# Outward shift of the neighbours, maximum shift of a host atom and gap between filled and empty levels calculated for point defects in crystals that contain tin

Listed below are 8 point defects in crystals that contain tin together with their outward shift of the neighbours, maximum shift of a host atom and gap between filled and empty levels. These quantities were computed at the PBEsol level, and VASP was used for all calculations.

\begin{tabular}{lrrrrr}
\hline
crystal & crystal structure & defect & mean outward shift of neighbours (Å) & max. shift of a host atom (Å) & gap between filled and empty levels (eV) \\
\hline
Si3SnO8 & C2 & O vacancy (site 1 of 4), cell of 23 atoms & -0.3 & 0.74 & 3.257 \\
Sc4SnO8 & C2/m & O vacancy (next to 1 Sc and 2 Sn), cell of 25 atoms & -0.1 & 0.29 & 1.663 \\
Mg2SiSnN4 & I-4 & Mg-on-Si antisite, cell of 40 atoms & 0.3 & 0.27 & 0.000 \\
Si7Sn & P-43m & Si-on-Sn antisite, cell of 64 atoms & -0.2 & 0.17 & 0.166 \\
SrSn2As2 & R-3m & As vacancy, +1.6\% biaxial strain in the (0001) plane, cell of 34 atoms & -0.1 & 0.15 & 0.000 \\
Si3Ge4Sn3 & R3m & Ge-on-Sn antisite (next to 1 Ge and 3 Si), cell of 30 atoms & -0.1 & 0.14 & 0.000 \\
ZrHf2SnO8 & Pmmm & O vacancy (next to 3 Hf), cell of 23 atoms & 0.0 & 0.05 & 0.000 \\
Si6GeSn & P-42m & Si-on-Ge antisite, cell of 32 atoms & 0.0 & 0.04 & 0.053 \\
\hline
\end{tabular}

A tendency for the outward shift of the neighbours to be smaller in crystals whose gap between filled and empty levels is larger can be seen in the table. An exception is found for the Si-on-Ge antisite in Si6GeSn and the As vacancy in SrSn2As2. The gap between filled and empty levels of the Si-on-Ge antisite in Si6GeSn is larger (0.053 eV against 0.000 eV), yet its outward shift of the neighbours is larger (0.0 Å against -0.1 Å). Averaged over the 3 crystals that contain oxygen, the gap between filled and empty levels is 1.640 eV. For the rest of the table, the average is 0.044 eV.